Crystals that contain lanthanum: effective electron mass and minimum direct gap

This table contains effective electron mass and minimum direct gap of 7 crystals that contain lanthanum. The values come from MS2 calculations run in VASP 6.6.1. Relaxation of the structures had been done separately with PBEsol. The column for mean atomic mass is computed from the formula alone.

| crystal | structure | electron mass (mₑ) | mean atomic mass (u) | minimum direct gap (eV) |
|---|---|---|---|---|
| La2Ti2O7 | Fd-3m | 0.9 | 44.1 | 3.33 |
| LaGa2BiO6 | P-3m1 | 0.5 | 58.3 | 2.84 |
| LaY2N3 | P-3m1 | 0.2 | 59.8 | 0.46 |
| LaTaO4 | P-4m2 | 0.8 | 64.0 | 2.71 |
| La2HfFeS6 | Fm-3m | 0.4 | 70.5 | 1.13 |
| Ba2LaAg5S6 | C2/m | 0.6 | 81.8 | 1.65 |
| Ba2LaAg5Te6 | C2/m | 0.5 | 122.8 | 1.17 |

The effective electron mass ranges from 0.2 mₑ for LaY2N3 to 0.9 mₑ for La2Ti2O7. Effective electron mass and minimum direct gap tend to move together here. Crystals with a larger effective electron mass mostly show a larger minimum direct gap. Compared with LaGa2BiO6, Ba2LaAg5S6 has a larger effective electron mass (0.6 mₑ against 0.5 mₑ) but a smaller minimum direct gap (1.65 eV against 2.84 eV), contrary to the tendency. The 3 crystals that contain oxygen have a mean effective electron mass of 0.7 mₑ. For the others the mean is 0.4 mₑ.